Crystals of space group P6_3/mmc that contain tin, calculated lattice parameter a and elastic constant C33

The following table contains calculated lattice parameter a and elastic constant C33 for 8 crystals of space group P6_3/mmc that contain tin. The calculations used PBEsol as implemented in the unnamed plane-wave code.

```
crystal  a (Å)  C33 (GPa)
Sn        4.61       88.3
Mg2PtSn   4.60      170.7
Pt2Sn3    4.35      207.7
MnNiSn    4.31      246.3
ZrNi2Sn   4.23      245.7
Zr2SnC    3.34      250.3
Nb2SnC    3.23      279.6
V2SnC     3.08      272.1
```

Where the elastic constant C33 is higher, the lattice parameter a is mostly smaller. MnNiSn departs from this tendency: its elastic constant C33 is higher than that of ZrNi2Sn (246.3 GPa against 245.7 GPa), yet its lattice parameter a is larger (4.31 Å against 4.23 Å).